### A table of effective electron mass and minimum direct gap for crystals that contain mercury

Calculations with mBJ, carried out in VASP 6.6.1, give the effective electron mass and minimum direct gap of the 12 crystals that contain mercury listed below. Prior to the calculations reported here, each structure was relaxed with r2SCAN.

| crystal | structure | electron mass (mₑ) | minimum direct gap (eV) |
|---|---|---|---|
| HgPb2B2O6 | R-3m | 0.57 | 3.50 |
| HgPbS2 | P3m1 | 0.30 | 1.67 |
| Cd2Hg2SeS3 | P3m1 | 0.16 | 1.19 |
| HgS | P6_3mc | 0.09 | 0.66 |
| Na2HgSe2 | I4/mmm | 0.43 | 2.49 |
| AgHgAsS3 | Cc | 0.63 | 1.85 |
| Hg3SeS2 | R3 | 0.06 | 0.44 |
| Zn2HgS3 | R3m | 0.25 | 1.92 |
| Zn2CdHg2S5 | Imm2 | 0.23 | 1.86 |
| MgHgO2 | Pmmn | 0.26 | 0.75 |
| CsHgAs3O6 | R3 | 1.28 | 3.04 |
| HgS | wurtzite | 0.09 | 0.71 |

On the whole, a larger effective electron mass goes with a larger minimum direct gap in this table. Against this trend, HgPbS2 has a larger effective electron mass than Zn2HgS3 (0.30 mₑ and 0.25 mₑ), but a minimum direct gap that is smaller, 1.67 eV as opposed to 1.92 eV. Averaged over the 8 crystals that contain sulfur, the minimum direct gap is 1.29 eV. For the remaining crystals the mean is 2.45 eV. Among these crystals, the largest minimum direct gap belongs to HgPb2B2O6 (3.50 eV) and the smallest minimum direct gap to Hg3SeS2 (0.44 eV).